The elastic constant C12, Young's modulus and elastic constant C44 shown here were calculated for 6 crystals that contain barium with VASP 6.6.1 at the N12 level.

```
crystal           structure  C12 (GPa)  Young's modulus (GPa)  C44 (GPa)
BaSiO3     cubic perovskite      162.2                 333.35      224.8
BaTiO3     cubic perovskite      111.8                 283.61      126.5
BaGeO3     cubic perovskite      108.3                 279.84      153.9
BaSrTi2O6               R3m       83.1                 144.45       39.0
BaTiO3                  R3m       70.3                 128.60       37.4
BaO               rock salt       50.0                  95.57       36.9
```

The highest elastic constant C44 belongs to BaSiO3 with 224.8 GPa, the lowest elastic constant C44 to BaO with 36.9 GPa. In general, the elastic constant C12 increases with the elastic constant C44, though not in every case. BaGeO3 and BaTiO3 (cubic perovskite) go against this. BaGeO3 has the higher elastic constant C44 (153.9 GPa against 126.5 GPa), yet its elastic constant C12, 108.3 GPa, is lower than that of BaTiO3 (cubic perovskite), 111.8 GPa. The 3 crystals that contain titanium have a mean elastic constant C44 of 67.6 GPa, the others one of 138.5 GPa.